The table lists the density of states near the Fermi level, substitution energy, distance to the site's neighbours and change in volume per atom of 10 phosphorus-doped crystals, calculated with PBE in VASP.

| crystal | crystal structure | defect | DOS within 0.4 eV of the Fermi level (states/eV per atom) | substitution energy (eV) | mean distance to neighbours (Å) | change in volume (%) |
|---|---|---|---|---|---|---|
| HfTiSiC | Pmc2_1 | P-doped, cell of 32 atoms | 0.389 | -1.22 | 2.32 | 2.45 |
| BaRu2As2 | I4/mmm | P-doped, cell of 25 atoms | 0.406 | -0.68 | 2.31 | -0.76 |
| AlB4Sb5 | R3m | P-doped, cell of 30 atoms | 0.135 | -0.62 | 2.05 | -3.12 |
| IrTeSe | R3 | P-doped, cell of 24 atoms | 0.606 | -0.61 | 2.45 | -2.22 |
| Ta2Si | antifluorite | P-doped, cell of 24 atoms | 0.688 | -0.58 | 2.58 | -0.63 |
| ZrC | rock salt | P-doped, cell of 32 atoms | 0.176 | 0.07 | 2.49 | 2.54 |
| HfNbC2 | P-6m2 | P-doped, cell of 36 atoms | 0.358 | 0.51 | 2.46 | 2.51 |
| TiTaC2 | R-3m | P-doped, cell of 28 atoms | 0.319 | 1.45 | 2.38 | 3.34 |
| IrO2 | P4_2/mnm | P-doped, cell of 24 atoms | 0.482 | 2.15 | 2.13 | 4.17 |
| Ta2NbN3 | P-6m2 | P-doped, cell of 24 atoms | 0.097 | 2.68 | 2.36 | 3.97 |

The substitution energy and the change in volume per atom mostly rise together across the table. Compare P-doped IrTeSe with P-doped HfTiSiC: the substitution energy is -0.61 eV against -1.22 eV, while the change in volume per atom is -2.22 % against 2.45 %, so P-doped IrTeSe has the smaller change in volume per atom despite the higher substitution energy. The substitution energy ranges from -1.22 eV for P-doped HfTiSiC to 2.68 eV for P-doped Ta2NbN3. Split by whether they contain tantalum, the crystals differ in mean substitution energy: 1.18 eV for those 3, -0.06 eV for the others.